### A table of density, minimum optical phonon frequency, formation energy and maximum zone-centre phonon frequency without LO shift for crystals of space group R3

The density, minimum optical phonon frequency, formation energy and maximum zone-centre phonon frequency without LO shift in this table came from SevenNet-l3i5 calculations run in SevenNet, one for each of the 8 crystals of space group R3.

| crystal | density (g/cm³) | min. optical phonon at Γ (cm⁻¹) | formation energy (eV/atom) | max. phonon at Γ, no LO shift (cm⁻¹) |
|---|---|---|---|---|
| Mg5ZnO6 | 3.19 | 142.8 | −2.4299 | 525.70 |
| ZnCuSi2O6 | 5.06 | 130.0 | −1.9046 | 718.63 |
| Ta2AgHO6 | 7.27 | −1399.0 | −1.8781 | 1156.71 |
| Mg5ZnS6 | 2.32 | 83.0 | −1.3181 | 336.94 |
| ZnCuSn2O6 | 6.50 | 98.5 | −1.2817 | 555.52 |
| Mg5ZnSe6 | 3.45 | 57.0 | −1.1534 | 289.70 |
| VCo3Si4 | 6.05 | 158.0 | −0.5359 | 424.01 |
| AlIn6Sb7 | 5.23 | 36.2 | −0.1250 | 256.86 |

- Of all the crystals, VCo3Si4 had the highest minimum optical phonon frequency, 158.0 cm⁻¹, and Ta2AgHO6 had the lowest minimum optical phonon frequency, −1399.0 cm⁻¹.
- Knowing the density of a crystal in this set told us little about its minimum optical phonon frequency.
- We grouped together the 5 crystals that contain zinc. Their minimum optical phonon frequency averaged 102.3 cm⁻¹, while the other crystals averaged −401.6 cm⁻¹.

We wrote the imaginary phonon frequencies as negative numbers in the table. Wherever one showed up, it told us the structure was not stable as it stood.